Table of calculated longitudinal speed of sound, Debye temperature and formation energy for crystals of space group Imm2

We calculated the longitudinal speed of sound, Debye temperature and formation energy of 9 crystals of space group Imm2 using PET-OMAD-S as implemented in UPET, and the results are collected in the following table.

| crystal | longitudinal speed of sound (km/s) | elastic Debye temperature (K) | formation energy (eV/atom) |
|---|---|---|---|
| Si7C3 | 9.40 | 758 | 0.0709 |
| AlIn4Sb5 | 3.56 | 202 | −0.0796 |
| Ga3SbAs2 | 4.43 | 293 | −0.2360 |
| Ag5IBrCl3 | 3.10 | 141 | −0.3715 |
| MgZnHgTe3 | 3.18 | 162 | −0.4389 |
| Al2GaAs2N | 5.88 | 421 | −0.4588 |
| MgZnW2N4 | 6.48 | 574 | −0.7657 |
| Nb6AsP5 | 6.54 | 479 | −1.0400 |
| Zr8TeSe3N8 | 6.18 | 452 | −1.7232 |

Among the crystals in the table, Si7C3 has the highest longitudinal speed of sound (9.40 km/s), whereas Ag5IBrCl3 has the lowest (3.10 km/s). The Debye temperature and the longitudinal speed of sound tend to increase together, so that crystals whose Debye temperature is higher mostly show a higher longitudinal speed of sound. Not all pairs follow the trend. For MgZnW2N4, the Debye temperature is higher than for Nb6AsP5 (574 K against 479 K), while the longitudinal speed of sound of MgZnW2N4 (6.48 km/s) is lower than that of Nb6AsP5 (6.54 km/s).